The table lists the mean nearest-neighbour distance and density of states near the Fermi level of 13 single layers, all calculated with rev-vdW-DF2 in Quantum ESPRESSO.

```
crystal,mean nearest-neighbour distance (Å),DOS within 0.2 eV of the Fermi level (states/eV per atom)
Pt3Te2Se4,2.590,0.27
HfTiTe2Se2,2.658,0.33
Zr3Te2Se4,2.740,0.20
CoTe2,2.557,0.64
TiPbSe3,2.664,0.39
CuTe,2.603,0.34
Sc2GeTe2Se2,2.719,0.28
Ga2GeSe4,2.571,0.21
CuBr2,2.415,0.89
TiTe2,2.771,0.48
YCl,2.766,1.64
ZnSiS3,2.310,0.22
CdSiS3,2.430,0.33
```

No clear link between the mean nearest-neighbour distance and the density of states near the Fermi level appears among these crystals. The density of states near the Fermi level ranges from 0.20 states/eV per atom for Zr3Te2Se4 to 1.64 states/eV per atom for YCl. Of the entries, 6 contain selenium, and their mean density of states near the Fermi level is 0.28 states/eV per atom, compared with 0.65 states/eV per atom for the remaining crystals.